The table below covers 8 crystals of space group Pm that contain bromine. The volume per atom and band gap in it were calculated with PBEsol, using GPAW 26.7.0. Unlike the other values, the mean atomic mass doesn't come from a calculation. The formula fixes it. Measured band gaps are usually larger than those calculated with PBEsol.

| crystal | volume per atom (Å³) | band gap (eV) | mean atomic mass (u) |
|---|---|---|---|
| VMnBi2Br2 | 25.180 | 0.0 | 113.9 |
| VMnAs2Br2 | 20.204 | 0.0 | 69.3 |
| FeNiP2Br2 | 16.783 | 0.0 | 56.0 |
| CsKGe2Br6 | 34.526 | 2.9 | 79.7 |
| Cs4Sn4BrCl11 | 31.208 | 2.9 | 73.8 |
| Y2Br3Cl3 | 27.565 | 3.2 | 65.5 |
| CsSrBr2Cl | 39.364 | 4.4 | 83.2 |
| Ca2Br3Cl | 30.781 | 4.5 | 59.2 |

A crystal with a larger band gap here usually also has a larger volume per atom, though it isn't a strict rule. If you compare Ca2Br3Cl with CsKGe2Br6, it goes against the trend. Ca2Br3Cl has the larger band gap (4.5 eV against 2.9 eV), and still its volume per atom (30.781 Å³) is smaller than that of CsKGe2Br6 (34.526 Å³).